Crystals of three elements: density, volume per atom and formation energy

The following table contains calculated values: the density, volume per atom and formation energy of 12 crystals of three elements, obtained with r2SCAN in VASP.

| crystal | structure | density (g/cm³) | volume per atom (Å³) | formation energy (eV/atom) |
|---|---|---|---|---|
| Li2GeO3 | Cmc2_1 | 3.54 | 10.5 | −2.1750 |
| Mg5ZnO6 | Cmmm | 4.20 | 9.3 | −2.7955 |
| Si2GeSn | P-4m2 | 4.25 | 24.2 | 0.1218 |
| TiInP2 | P4/mmm | 5.05 | 18.5 | −0.4529 |
| Ti5C2N3 | R-3m | 5.19 | 9.8 | −1.6366 |
| Ti5VN6 | C2/m | 5.52 | 9.4 | −1.8487 |
| NbV3N5 | Cm | 5.91 | 9.9 | −1.1701 |
| MgInBi | P4/nmm | 6.71 | 28.7 | −0.1385 |
| Ba2AuP | Heusler | 6.83 | 30.5 | −1.0618 |
| MgHgF3 | cubic perovskite | 7.37 | 12.7 | −2.6529 |
| Mo2SiGe | Cmmm | 8.16 | 14.9 | 0.1318 |
| Pb2Sb2O7 | Fd-3m | 8.31 | 14.0 | −1.4821 |

Of the crystals listed, Ba2AuP has the largest volume per atom, 30.5 Å³, and Mg5ZnO6 the smallest, 9.3 Å³. On the whole, the crystals with the larger volume per atom are also those with the higher formation energy. Compare Ba2AuP with Mo2SiGe. The volume per atom is larger for Ba2AuP (30.5 Å³, against 14.9 Å³), while the formation energy of Ba2AuP is lower (−1.0618 eV/atom, against 0.1318 eV/atom). Separating the 3 crystals that contain nitrogen from the others gives mean volumes per atom of 9.7 Å³ and 18.1 Å³, respectively.